Here we list lattice parameter b and lattice parameter a for 13 crystals of space group Immm that contain selenium. The calculations used PBE and were run in CP2K 2026.2.

| crystal | b (Å) | a (Å) |
|---|---|---|
| SnBi2Se3 | 6.1471 | 4.691 |
| Pb7Se5S2 | 6.1558 | 4.350 |
| Pb3Se2S | 6.1509 | 4.342 |
| CdPb2Se3 | 6.1681 | 4.270 |
| La3SeS2 | 5.9780 | 4.215 |
| BiSbSe3 | 6.0611 | 4.172 |
| YSbSe3 | 5.8638 | 4.123 |
| InSbSe3 | 5.8642 | 4.101 |
| Cd7Se5S2 | 5.7074 | 4.023 |
| Ge7Se5S2 | 5.6169 | 3.969 |
| GaSbSe3 | 5.7400 | 3.941 |
| ScSbSe3 | 5.7586 | 3.932 |
| Mg3SeS2 | 5.3653 | 3.785 |

The largest lattice parameter a belongs to SnBi2Se3 (4.691 Å). The smallest lattice parameter a belongs to Mg3SeS2 (3.785 Å). Sorting by lattice parameter b roughly sorts by lattice parameter a too. Crystals with a larger lattice parameter b mostly have a larger lattice parameter a. One exception is CdPb2Se3. It has a larger lattice parameter b than SnBi2Se3 (6.1681 Å against 6.1471 Å), but its lattice parameter a is smaller (4.270 Å against 4.691 Å).